RPBE calculations with VASP were performed for 7 crystals that contain zinc, and the resulting density, mean nearest-neighbour distance and density of states near the Fermi level are given in the table.

| crystal | structure | density (g/cm³) | mean nearest-neighbour distance (Å) | DOS within 0.2 eV of the Fermi level (states/eV per atom) |
|---|---|---|---|---|
| ZnAu | CsCl type | 13.021 | 2.79 | 0.2 |
| ZnCu | CsCl type | 7.880 | 2.60 | 0.3 |
| Ti2ZnN2 | P4mm | 4.003 | 2.02 | 0.5 |
| MnZn | CsCl type | 7.058 | 2.64 | 0.7 |
| LaZnAg | P-6m2 | 6.933 | 2.96 | 0.8 |
| YZn | CsCl type | 5.391 | 3.14 | 1.1 |
| LaZn | CsCl type | 6.126 | 3.30 | 1.1 |

A larger mean nearest-neighbour distance is generally accompanied by a higher density of states near the Fermi level, although the trend is not strict. An exception is provided by ZnAu and Ti2ZnN2: ZnAu has the larger mean nearest-neighbour distance (2.79 Å against 2.02 Å), yet its density of states near the Fermi level is lower (0.2 states/eV per atom against 0.5 states/eV per atom).